## Table of minimum optical phonon frequency, maximum zone-centre phonon frequency without LO shift and mean nearest-neighbour distance for crystals that contain copper

The minimum optical phonon frequency, maximum zone-centre phonon frequency without LO shift and mean nearest-neighbour distance shown here for 13 crystals that contain copper come from MEAM calculations run in LAMMPS 22 Jul 2025. Mean atomic masses in the table follow from the formulas and are not results of the calculations.

\begin{tabular}{lrrrrr}
\hline
crystal & structure & min. optical phonon at Γ (cm⁻¹) & mean atomic mass (u) & max. phonon at Γ, no LO shift (cm⁻¹) & mean nearest-neighbour distance (Å) \\
\hline
Co5Cu & P-3m1 & 69.97 & 59.7 & 266.08 & 2.4970 \\
Co2Cu & C2/m & 129.85 & 60.5 & 252.62 & 2.5009 \\
Co2Cu & I4/mmm & 160.13 & 60.5 & 226.20 & 2.5017 \\
Ni2Cu3 & C2/m & 178.27 & 61.6 & 257.76 & 2.5183 \\
Ni2Cu5 & C2/m & 112.56 & 62.2 & 252.39 & 2.5233 \\
CoCu3 & Pmmm & 115.60 & 62.4 & 236.87 & 2.5285 \\
CoCu3 & C2/c & 122.73 & 62.4 & 245.46 & 2.5369 \\
CoCu2 & I4/mmm & 146.83 & 62.0 & 213.46 & 2.5446 \\
Cu4Pt & Immm & 81.02 & 89.9 & 205.13 & 2.5614 \\
Cu5Pt & Cmmm & 102.06 & 85.5 & 208.58 & 2.5669 \\
Cu3Pt & Cu3Au type & 108.01 & 96.4 & 201.48 & 2.6200 \\
CuPt & P4/mmm & 148.49 & 129.3 & 185.59 & 2.6493 \\
CuPt3 & Pmmm & 87.87 & 162.2 & 185.64 & 2.7117 \\
\hline
\end{tabular}

Mean atomic mass and mean nearest-neighbour distance tend to rise together here: a larger mean nearest-neighbour distance mostly comes with a higher mean atomic mass. Compared with CoCu3 (Pmmm), CoCu2 has the larger mean nearest-neighbour distance (2.5446 Å against 2.5285 Å), yet its mean atomic mass, at 62.0 u against 62.4 u, is lower. Of all entries, CuPt3 has the largest mean nearest-neighbour distance, at 2.7117 Å, and Co5Cu the smallest, at 2.4970 Å.